The table lists the change in volume per atom and distance to the site's neighbours of 7 point defects in crystals that contain oxygen. All values were calculated with AM05 in Quantum ESPRESSO.

```
crystal  crystal structure                                           defect  change in volume (%)  mean distance to neighbours (Å)
BaSnO3    cubic perovskite                                          16.7% S                  12.5                             2.47
BaReO3    cubic perovskite                                           25% Bi                   9.7                             2.22
PbO2                  Pa-3                       Sb-doped, cell of 24 atoms                  -0.9                             2.04
TiO2              I4_1/amd                                           25% Pd                   1.6                             1.99
WO3                   Cmcm  25% Ta, +2.4% biaxial strain in the (010) plane                   0.3                             1.99
NbWO4                 Cmmm                                            25% N                   1.1                             1.99
GaInO3            P6_3/mmc                                           25% Al                  -1.4                             1.90
```

A larger distance to the site's neighbours usually means a larger change in volume per atom in this table. The link is a tendency, not an exact one. Compare Sb-doped PbO2 with TiO2 with 25% Pd. The distance to the site's neighbours of Sb-doped PbO2 is larger, 2.04 Å against 1.99 Å. But the change in volume per atom of Sb-doped PbO2 is smaller, -0.9 % against 1.6 %. BaSnO3 with 16.7% S has the largest distance to the site's neighbours here, 2.47 Å. GaInO3 with 25% Al has the smallest, 1.90 Å.